Table of density, formation energy and minimum direct gap for crystals that contain gallium

Calculations with r2SCAN in VASP give the density, formation energy and minimum direct gap of 14 crystals that contain gallium. The table collects the results.

```
crystal,density (g/cm³),formation energy (eV/atom),minimum direct gap (eV)
KGaF4 (I-4m2),3.3,-2.8910,6.1
Al3Ga2InP6 (P31m),3.4,-0.5965,2.1
AlGa3P4 (P-4m2),3.7,-0.5765,1.9
AlGa2As3 (Imm2),4.7,-0.5125,1.5
Al2Ga2InAs5 (Cm),4.8,-0.5041,1.3
Al4Ga3InN8 (Cm),5.0,-1.0712,2.6
YAl2Ga3N6 (P-4m2),5.0,-1.0779,2.2
YSc2GaN4 (Pmmm),5.3,-1.5789,1.0
AlGa6InSb8 (F-43m),5.4,-0.2235,0.4
Ga4SbAs3 (P6_3mc),5.4,-0.3650,0.5
Ga3In2As5 (R3m),5.4,-0.3997,0.2
Sc3GaIn4N8 (P3m1),5.5,-0.8374,1.2
GaCdSbSe (R3m),5.5,-0.4804,0.6
Ga6InN7 (R3m),6.2,-0.5522,1.1
```

The minimum direct gap and the density tend to move in opposite directions. Where the minimum direct gap is larger, the density is mostly lower. Ga6InN7 is an exception. Its minimum direct gap is larger than that of AlGa6InSb8 (1.1 eV against 0.4 eV). Yet its density, 6.2 g/cm³, is higher than that of AlGa6InSb8, 5.4 g/cm³.